### Calculated values of work function and density of states near the Fermi level for films with (100) faces

The table below lists the work function and density of states near the Fermi level of 6 films with (100) faces, which I calculated with SCAN+rVV10 in VASP. Before these calculations, I relaxed all structures with r2SCAN.

| crystal | crystal structure | film | work function (eV) | DOS within 0.2 eV of the Fermi level (states/eV per atom) |
|---|---|---|---|---|
| CaNiGe(100) | P4/nmm | 10.3 Å | 3.4 | 0.8 |
| Ba2IrO4(100) | I4/mmm | 4.0 Å | 2.7 | 0.7 |
| YPd2Ge2(100) | I4/mmm | 8.4 Å | 4.4 | 0.5 |
| In3SbTe2(100) | Immm | 6.5 Å | 4.5 | 0.5 |
| WP2(100) | C2/m | 11.1 Å | 4.8 | 0.4 |
| Cd2TeSe(100) | P4/nmm | 6.2 Å | 5.0 | 0.3 |

Of the crystals in the table, Cd2TeSe(100) has the largest work function (5.0 eV) and Ba2IrO4(100) the smallest (2.7 eV). The density of states near the Fermi level and the work function mostly move in opposite directions in this table: a higher density of states near the Fermi level usually goes with a smaller work function. This does not hold for CaNiGe(100) and Ba2IrO4(100). Although the density of states near the Fermi level of CaNiGe(100) is higher (0.8 states/eV per atom compared with 0.7 states/eV per atom), its work function of 3.4 eV is larger than the 2.7 eV of Ba2IrO4(100).